**Computed band gap, ionisation energy and electron affinity of films that contain aluminium**

Using VASP with PBE, we calculated the band gap, ionisation energy and electron affinity of 17 films that contain aluminium, and the results are collected in the table. Before the calculations, each structure was relaxed with PBEsol.

| crystal | crystal structure | film | band gap (eV) | ionisation energy (eV) | electron affinity (eV) |
|---|---|---|---|---|---|
| AlHO2(010) | Pnma | 4.3 Å | 3.910 | 8.5 | 4.583 |
| NbAlO4(100) | C2/m | 17.4 Å | 3.212 | 7.6 | 4.429 |
| Al2O3(100) | C2/m | 22.9 Å | 4.289 | 6.8 | 2.472 |
| AlH3(11-20) | R-3c | 4.4 Å | 3.084 | 6.4 | 3.344 |
| Al3In2P5(100) | Imm2 | 8.0 Å | 1.517 | 5.6 | 4.070 |
| Al2GaInP4(11-20) | R3m | 9.8 Å | 1.032 | 5.5 | 4.444 |
| Al2InAsP2(11-20) | P3m1 | 8.0 Å | 1.302 | 5.4 | 4.147 |
| Al6SbAs2P3(100) | C2 | 18.0 Å | 0.789 | 5.3 | 4.464 |
| AlAgTe2(11-20) | P3m1 | 8.8 Å | 1.200 | 5.2 | 4.049 |
| Al2GaAs3(11-20) | P3m1 | 10.0 Å | 0.732 | 5.2 | 4.447 |
| AlN(110) | zinc blende | 4.6 Å | 1.598 | 5.2 | 3.563 |
| AlInAs2(11-20) | R3m | 8.3 Å | 1.175 | 5.2 | 3.981 |
| AlGaInAs3(11-20) | P3m1 | 6.2 Å | 0.340 | 5.1 | 4.736 |
| AlBN2(11-20) | P3m1 | 4.3 Å | 1.849 | 4.9 | 3.062 |
| AlIn2SbP2(100) | Imm2 | 10.5 Å | 0.701 | 4.9 | 4.191 |
| Al2GaInN4(100) | I-4 | 11.4 Å | 0.364 | 4.7 | 4.347 |
| Y3AlN4(11-20) | R-3m | 8.3 Å | 0.545 | 2.9 | 2.376 |

Among all entries, Al2O3(100) shows the largest band gap (4.289 eV) and AlGaInAs3(11-20) the smallest (0.340 eV). Sorting by band gap shows a tendency: the larger the band gap, the higher the ionisation energy, with some departures. AlBN2(11-20) and Al6SbAs2P3(100) run against this tendency: AlBN2(11-20) has the larger band gap of the two (1.849 eV against 0.789 eV), yet its ionisation energy is lower (4.9 eV against 5.3 eV). Splitting the table, the 3 crystals that contain oxygen average 3.804 eV in band gap, while the others average 1.159 eV.